This log entry collects the outward shift of the neighbours and defect formation energy of 14 point defects in crystals that contain gallium, calculated at the PET-OMat-S+D3(BJ) level in UPET 0.3.1.

| crystal | crystal structure | defect | mean outward shift of neighbours (Å) | defect formation energy (eV) |
|---|---|---|---|---|
| Al3GaBiSb3 | Pmm2 | Sb-on-Bi antisite, cell of 32 atoms | −0.058 | −0.516 |
| AlGa4In3P8 | Pm | Ga-on-In antisite (site 1 of 3), cell of 32 atoms | −0.134 | −0.477 |
| Ga3InSe2S2 | P3m1 | Ga-on-In antisite, cell of 32 atoms | −0.148 | −0.291 |
| GaIn3Se3S | P3m1 | S-on-Se antisite (site 1 of 3), cell of 32 atoms | −0.032 | −0.262 |
| AlGaIn2As4 | Pmm2 | Al-on-Ga antisite, cell of 32 atoms | −0.010 | −0.240 |
| Ga6Te2Se3S | – | Te-on-Se antisite (site 1 of 2), sheet, cell of 36 atoms | 0.054 | 0.494 |
| GaInAg2S4 | I-4 | Ag vacancy (site 2 of 2), cell of 31 atoms | −0.196 | 0.650 |
| GaSe | R3m | Ga vacancy (site 2 of 2), −1% biaxial strain in the (0001) plane, cell of 27 atoms | −0.372 | 2.037 |
| Ga5BAs6 | Pmm2 | Ga vacancy (site 2 of 3), cell of 23 atoms | −0.266 | 2.768 |
| Ga4SeS3 | P3m1 | S vacancy (site 2 of 3), −2.4% biaxial strain in the (0001) plane, cell of 31 atoms | −0.228 | 2.917 |
| GaAlAs2 | P3m1 | As vacancy (site 5 of 6), cell of 35 atoms | −0.290 | 2.990 |
| Ga5InP6 | P3m1 | P vacancy (site 1 of 6), cell of 35 atoms | −0.194 | 3.243 |
| AlGa2In3P6 | P3m1 | Ga vacancy (site 1 of 2), cell of 35 atoms | −0.092 | 4.461 |
| Al2GaB3N6 | Cm | B vacancy (site 2 of 3), cell of 35 atoms | 0.328 | 6.413 |

Plotted against each other, outward shift of the neighbours and defect formation energy scatter without a clear trend in this set. The largest outward shift of the neighbours in the table belongs to the B vacancy in Al2GaB3N6 (0.328 Å), the smallest outward shift of the neighbours to the Ga vacancy in GaSe (−0.372 Å). All defects are taken as neutral. Energies refer to atoms exchanged with the pure elements.